# Crystals of space group P1 that contain oxygen: Poisson's ratio, Young's modulus, volume per atom and Debye temperature

Calculations with MACE-MPA-0+D3(BJ) in MACE 0.3.16 provided the Poisson's ratio, Young's modulus, volume per atom and Debye temperature of the 16 crystals of space group P1 that contain oxygen in the table.

```
crystal         Poisson's ratio  Young's modulus (GPa)  volume per atom (Å³)  elastic Debye temperature (K)
SiGe2SnO8                0.0625                     45                 15.54                         308.90
TiSi2GeN4O2              0.1699                    110                 13.12                         521.43
GaInP6O18                0.2022                     97                 12.79                         493.54
SiGe3N4O2                0.2228                    150                 13.37                         532.91
NaCa2LiSi2H2O8           0.2527                    114                 11.32                         603.31
Mg3ZnSi2Ge2O12           0.2551                    175                 10.74                         618.08
Na2ZnSnO4                0.2623                    144                 11.62                         480.77
Cs2BiSbO4                0.2837                     31                 23.79                         167.14
ZrTiSi2N4O2              0.2967                    114                 14.29                         501.33
Al5GaIn2O12              0.3035                    194                 10.86                         591.92
AlGa5In2O12              0.3110                    162                 11.42                         482.33
AlIn7O12                 0.3128                    189                 11.97                         463.67
Li2SnS2O                 0.3205                     46                 17.84                         292.29
Ca2Al7GaO14              0.3264                    116                 12.70                         540.20
AlIn5WO12                0.3348                    163                 12.11                         428.30
CaAlGa3O7                0.3349                     99                 13.45                         427.68
```

The largest volume per atom in the table is found for Cs2BiSbO4, with 23.79 Å³. The smallest volume per atom is that of Mg3ZnSi2Ge2O12, with 10.74 Å³. In general, the Young's modulus is lower where the volume per atom is larger.

An exception is AlIn5WO12: its volume per atom is larger than that of NaCa2LiSi2H2O8 (12.11 Å³ against 11.32 Å³), yet its Young's modulus is higher (163 GPa against 114 GPa). A further exception is ZrTiSi2N4O2: its volume per atom of 14.29 Å³ is larger than that of GaInP6O18 (12.79 Å³), yet its Young's modulus of 114 GPa is higher than that of GaInP6O18 (97 GPa).